### Change in volume per atom and distance to the site's neighbours calculated for point defects in crystals that contain tungsten

The change in volume per atom and distance to the site's neighbours of 8 point defects in crystals that contain tungsten, calculated at the rVV10 level with the unnamed plane-wave code, are listed in the table.

| crystal | crystal structure | defect | change in volume (%) | mean distance to neighbours (Å) |
|---|---|---|---|---|
| WMoTe3S | P3m1 | Sc-doped, cell of 24 atoms | 1.238 | 2.8534 |
| WMo3Te6Se2 | P3m1 | 11.1% Al | 1.115 | 2.7936 |
| ReWTeS3 | P2_1/m | Se-doped, cell of 24 atoms | 0.749 | 2.5707 |
| W3MoS8 | P-6m2 | As-doped, cell of 36 atoms | 0.338 | 2.5748 |
| W2Mo2TeS7 | Cm | P-doped, cell of 24 atoms | −0.196 | 2.4523 |
| WMoTe2S2 | P-6m2 | P-doped, cell of 24 atoms | −0.688 | 2.4862 |
| W3MoTe8 | P-6m2 | 4.17% As | −1.180 | 2.5654 |
| W2Te3Se | P3m1 | 8.33% As | −1.314 | 2.5671 |

The upper end of the change in volume per atom range is occupied by Sc-doped WMoTe3S (1.238 %) and the lower end by W2Te3Se with 8.33% As (−1.314 %). A larger change in volume per atom is generally accompanied by a larger distance to the site's neighbours, although the trend is not strict. This tendency is not followed by P-doped W2Mo2TeS7 and W2Te3Se with 8.33% As. Although the change in volume per atom of P-doped W2Mo2TeS7 is larger (−0.196 % against −1.314 %), its distance to the site's neighbours of 2.4523 Å is smaller than the 2.5671 Å of W2Te3Se with 8.33% As.